**Calculated maximum atomic spin moment, distance to the site's neighbours and change in volume per atom, point defects in crystals that contain copper**

For 8 point defects in crystals that contain copper, the maximum atomic spin moment, distance to the site's neighbours and change in volume per atom were calculated with PBEsol using the unnamed code. The results are tabulated below.

| crystal | crystal structure | defect | max. spin moment of an atom (μB) | mean distance to neighbours (Å) | change in volume (%) |
|---|---|---|---|---|---|
| Zn2CuAs2O8 | P-1 | 6.25% N | 0.617 | 1.793 | 0.193 |
| NiCuO4 | Imma | Co-doped, cell of 24 atoms | 0.055 | 1.840 | -0.213 |
| GaCuW2O8 | P2 | 12.5% N | 0.552 | 1.901 | 0.749 |
| Cu2ZnSnS4 | I-4 | Mo-doped, cell of 40 atoms | 1.127 | 2.302 | -1.130 |
| Li4FeCuCl8 | C2/m | Zn-doped, cell of 28 atoms | 3.464 | 2.448 | 0.629 |
| Cu3Pt | Cu3Au type | 25% Fe | 2.885 | 2.547 | -1.478 |
| CoCu3 | Cmcm | 4.17% Au | 1.587 | 2.589 | 1.885 |
| NbCoCu | Imma | 25% Mn | 3.117 | 2.787 | -2.384 |

The change in volume per atom ranged from -2.384 % for NbCoCu with 25% Mn up to 1.885 % for CoCu3 with 4.17% Au. Comparing the change in volume per atom with the maximum atomic spin moment gave no clear pattern for this set.